For 9 crystals of four elements, we calculated the minimum direct gap and volume per atom with PBEsol as implemented in VASP. The mean atomic mass follows from the formula alone and does not come from the calculations.

| crystal | structure | mean atomic mass (u) | minimum direct gap (eV) | volume per atom (Å³) |
|---|---|---|---|---|
| Sc2TiSiO7 | Cm | 25.26 | 4.173 | 12.233 |
| SrCdS2O8 | Amm2 | 32.68 | 3.340 | 13.287 |
| Ca2ZrPbO6 | Fm-3m | 47.46 | 2.879 | 14.215 |
| LaScTa2O8 | P2 | 56.15 | 3.989 | 12.643 |
| Ba2GeSnO6 | P4/mmm | 56.20 | 0.537 | 13.142 |
| Cs2YAgF6 | Fm-3m | 57.66 | 3.409 | 19.215 |
| CsInBrCl | P4mm | 90.77 | 2.747 | 31.698 |
| Zn3HgTe2Se2 | Pm | 101.23 | 0.201 | 26.483 |
| Zn4Cd4Te7Se | P3m1 | 105.21 | 0.763 | 30.246 |

Of all crystals listed, CsInBrCl has the largest volume per atom (31.698 Å³), while Sc2TiSiO7 has the smallest volume per atom (12.233 Å³). In most cases, the crystals with the larger volume per atom also have the higher mean atomic mass. The tendency does not hold for SrCdS2O8 and LaScTa2O8. Although SrCdS2O8 has a larger volume per atom, 13.287 Å³ compared with 12.643 Å³, its mean atomic mass of 32.68 u is lower than the 56.15 u of LaScTa2O8. A mean volume per atom of 13.104 Å³ is found for the 5 crystals that contain oxygen, while the other crystals average 26.910 Å³.